## Calculated mean nearest-neighbour distance, density, density of states near the Fermi level and formation energy of crystals that contain niobium

The table below lists the mean nearest-neighbour distance, density, density of states near the Fermi level and formation energy of 10 crystals that contain niobium, all calculated with PBEsol in VASP 6.6.1.

| crystal | mean nearest-neighbour distance (Å) | density (g/cm³) | DOS within 0.2 eV of the Fermi level (states/eV per atom) | formation energy (eV/atom) |
|---|---|---|---|---|
| NbCrPb (P-62m) | 2.7992 | 10.821 | 0.841 | 0.571 |
| Nb3Rh (Pm-3n) | 2.6280 | 9.524 | 0.770 | -0.285 |
| NbVSiC (R3m) | 2.2044 | 6.047 | 0.903 | -0.475 |
| Ta2NbC3 (P-6) | 2.1562 | 11.403 | 0.613 | -0.120 |
| Nb2WCN2 (I4mm) | 2.1445 | 10.788 | 0.518 | -0.639 |
| Ti2NbN3 (Immm) | 2.1070 | 6.569 | 0.406 | -1.718 |
| Ti3NbMoN5 (I4mm) | 2.1004 | 6.897 | 0.466 | -1.479 |
| Nb2VCN2 (I4mm) | 2.0927 | 7.590 | 0.706 | -0.973 |
| Nb3VN5 (Cm) | 2.0477 | 6.982 | 0.328 | -1.219 |
| LiNb2AlO6 (Pmm2) | 1.8525 | 4.588 | 0.422 | -2.454 |

Crystals with a higher formation energy mostly show a larger mean nearest-neighbour distance too, even if a few do not follow this pattern. Compare Nb2VCN2 with Ti2NbN3. Although Nb2VCN2 has the higher formation energy (-0.973 eV/atom versus -1.718 eV/atom), its mean nearest-neighbour distance of 2.0927 Å is smaller than that of Ti2NbN3, which is 2.1070 Å. The mean nearest-neighbour distance spans a range from 1.8525 Å for LiNb2AlO6 to 2.7992 Å for NbCrPb.